### Comparing density of states near the Fermi level and Fermi velocity across crystals that contain antimony

The table below gives the density of states near the Fermi level and Fermi velocity for 11 crystals that contain antimony. All numbers come from PBEsol calculations run in GPAW 26.7.0. Before these calculations, all structures were relaxed with PBE.

```json
[
  {"crystal": "AlGaSbN", "structure": "P-6m2", "DOS within 0.2 eV of the Fermi level (states/eV per atom)": 0.503, "mean Fermi velocity (×10⁵ m/s)": 3.75},
  {"crystal": "CrSb", "structure": "NiAs type", "DOS within 0.2 eV of the Fermi level (states/eV per atom)": 0.570, "mean Fermi velocity (×10⁵ m/s)": 4.59},
  {"crystal": "WMoSb2", "structure": "P-6m2", "DOS within 0.2 eV of the Fermi level (states/eV per atom)": 0.538, "mean Fermi velocity (×10⁵ m/s)": 4.82},
  {"crystal": "NaPdPtSb", "structure": "P3m1", "DOS within 0.2 eV of the Fermi level (states/eV per atom)": 0.538, "mean Fermi velocity (×10⁵ m/s)": 5.02},
  {"crystal": "HgSbS2", "structure": "R-3m", "DOS within 0.2 eV of the Fermi level (states/eV per atom)": 0.510, "mean Fermi velocity (×10⁵ m/s)": 6.21},
  {"crystal": "HgSbSe2", "structure": "R-3m", "DOS within 0.2 eV of the Fermi level (states/eV per atom)": 0.514, "mean Fermi velocity (×10⁵ m/s)": 6.71},
  {"crystal": "B2SbN", "structure": "Cm", "DOS within 0.2 eV of the Fermi level (states/eV per atom)": 0.267, "mean Fermi velocity (×10⁵ m/s)": 6.75},
  {"crystal": "PdPtPbSb", "structure": "P3m1", "DOS within 0.2 eV of the Fermi level (states/eV per atom)": 0.484, "mean Fermi velocity (×10⁵ m/s)": 7.29},
  {"crystal": "CdPdPtSb", "structure": "P3m1", "DOS within 0.2 eV of the Fermi level (states/eV per atom)": 0.455, "mean Fermi velocity (×10⁵ m/s)": 7.96},
  {"crystal": "Li2PtSb", "structure": "F-43m", "DOS within 0.2 eV of the Fermi level (states/eV per atom)": 0.316, "mean Fermi velocity (×10⁵ m/s)": 8.05},
  {"crystal": "Ga2SbAs", "structure": "P-4m2", "DOS within 0.2 eV of the Fermi level (states/eV per atom)": 0.396, "mean Fermi velocity (×10⁵ m/s)": 10.37}
]
```

The highest density of states near the Fermi level in the table belongs to CrSb (0.570 states/eV per atom). The lowest density of states near the Fermi level belongs to B2SbN (0.267 states/eV per atom). Crystals with a higher Fermi velocity tend to have a lower density of states near the Fermi level. This is a general trend and not a strict rule. The trend does not hold for NaPdPtSb and AlGaSbN. NaPdPtSb has a Fermi velocity of 5.02 ×10⁵ m/s, while AlGaSbN has 3.75 ×10⁵ m/s. However, NaPdPtSb has a density of states near the Fermi level of 0.538 states/eV per atom, which is higher than the 0.503 states/eV per atom of AlGaSbN. HgSbSe2 has a Fermi velocity of 6.71 ×10⁵ m/s, and B2SbN has 6.75 ×10⁵ m/s. These are nearly the same. Their values of density of states near the Fermi level, 0.514 states/eV per atom and 0.267 states/eV per atom, are clearly different.